Crystals of four elements: effective electron mass and minimum direct gap

Calculated effective electron mass and minimum direct gap for 13 crystals of four elements. Method PBEsol+D3, program GPAW 26.7.0. Crystal structures were relaxed with PBE before these calculations.

| crystal | electron mass (mₑ) | minimum direct gap (eV) |
|---|---|---|
| Zn3CdTe2Se2 (P-4m2) | 0.06 | 0.63 |
| CaZn2TeS2 (Imm2) | 0.18 | 0.74 |
| Mg2CdHgSe4 (Pmm2) | 0.09 | 0.79 |
| MgZnCdTe3 (P3m1) | 0.08 | 0.82 |
| AlGa2As2P (Imm2) | 0.07 | 0.93 |
| CdHgPCl (Pmm2) | 0.17 | 1.12 |
| MgZn2TeS2 (Imm2) | 0.16 | 1.14 |
| AlGaInN3 (Cm) | 0.15 | 1.17 |
| CuSbSO (R3m) | 0.56 | 1.31 |
| Zn2BeTeS2 (Imm2) | 0.18 | 1.34 |
| BaZnNF (P4/nmm) | 0.29 | 1.47 |
| MgCd2PbO4 (Amm2) | 0.70 | 1.53 |
| Mg2Al3GaO8 (C2/m) | 0.33 | 3.69 |

The largest effective electron mass belongs to MgCd2PbO4 (0.70 mₑ) and the smallest to Zn3CdTe2Se2 (0.06 mₑ). Where the effective electron mass is larger, the minimum direct gap is mostly larger too. Counterexample: effective electron mass of CaZn2TeS2 is larger than that of AlGaInN3 (0.18 mₑ, 0.15 mₑ), yet the minimum direct gap of CaZn2TeS2 is smaller (0.74 eV, 1.17 eV). Mg2CdHgSe4 against AlGa2As2P is a further case. The effective electron mass of Mg2CdHgSe4 is larger (0.09 mₑ against 0.07 mₑ), while its minimum direct gap, at 0.79 eV, is smaller than the 0.93 eV found for AlGa2As2P. Mean effective electron mass: 0.53 mₑ for the 3 crystals that contain oxygen, 0.14 mₑ for the others.